The effective hole mass, minimum direct gap and effective electron mass given here for 15 crystals that contain cadmium come from LDA calculations in SIESTA. The mean atomic mass is not calculated but follows from the formula.

```
crystal,hole mass (mₑ),minimum direct gap (eV),electron mass (mₑ),mean atomic mass (u)
CdGe2SnO7 (C2),2.551,1.9,0.241,44
MgZnCd2S4 (Pm),0.450,1.8,0.170,55
MgCdSn2O6 (R3),2.065,1.8,0.223,47
CdZnS2 (P-4m2),0.317,1.5,0.142,60
Cd4Pb2SeS5 (P3m1),1.109,1.2,0.793,92
CdPbSe2 (P6_3mc),1.063,1.2,0.244,119
CdS (P6_3mc),0.300,1.2,0.119,72
Mg5CdTe6 (C2),0.448,1.1,0.393,83
Cd2PbTe2Se (Imm2),0.602,1.1,0.303,128
MgZn2CdSe4 (P3m1),0.372,1.1,0.101,73
Cd4SeS3 (Pm),0.280,1.0,0.103,78
Sc2Cd3O6 (R3m),0.792,1.0,0.269,48
Zn2Cd4SeS5 (P3m1),0.347,0.8,0.114,68
CdTe (zinc blende),0.137,0.7,0.055,120
Zn3CdO4 (P-43m),0.283,0.5,0.094,47
```

The effective hole mass mostly follows the minimum direct gap, being larger in crystals whose minimum direct gap is larger. Against this, CdZnS2 has a larger minimum direct gap than Sc2Cd3O6 (1.5 eV against 1.0 eV) but a smaller effective hole mass (0.317 mₑ against 0.792 mₑ). The largest minimum direct gap belongs to CdGe2SnO7 (1.9 eV), the smallest minimum direct gap to Zn3CdO4 (0.5 eV).